Listed here are the volume per atom and density of states near the Fermi level of 14 crystals of two elements, each value calculated with HSE12s in the unnamed code.

```
crystal,volume per atom (Å³),DOS within 0.2 eV of the Fermi level (states/eV per atom)
PtRh3 (Cu3Au type),13.787,0.94
Zn2Ge3 (C2/m),18.003,0.33
Au3Pt (Cu3Au type),16.917,0.33
Al2Ge3 (Fmmm),17.692,0.37
TaMo (CsCl type),16.470,0.61
Mg2Ge3 (C2/m),19.427,0.31
Pd3Pt (Cu3Au type),14.862,1.22
Cd2Ge3 (C2/m),21.099,0.39
TaNi (P4/nmm),14.150,0.43
TaRh (P4/nmm),15.885,0.58
TaPd (P4/nmm),16.300,0.39
TaPt (P4/nmm),16.573,0.34
NbMo (CsCl type),16.387,0.52
WMo (CsCl type),15.544,0.42
```

In this table the highest density of states near the Fermi level belongs to Pd3Pt, with 1.22 states/eV per atom, and the lowest density of states near the Fermi level to Mg2Ge3, with 0.31 states/eV per atom. The volume per atom and the density of states near the Fermi level tend to move in opposite directions, with some exceptions. I note TaMo and WMo as one departure from the rule. The volume per atom of TaMo (16.470 Å³) is larger than that of WMo (15.544 Å³), and still its density of states near the Fermi level, 0.61 states/eV per atom, is higher than 0.42 states/eV per atom. In the series TaNi 0.43 states/eV per atom, TaPd 0.39 states/eV per atom, TaPt 0.34 states/eV per atom, only one element changes, and the density of states near the Fermi level decreases at every step. Separating out the 4 crystals that contain platinum gives a mean density of states near the Fermi level of 0.71 states/eV per atom for them and 0.43 states/eV per atom for the rest.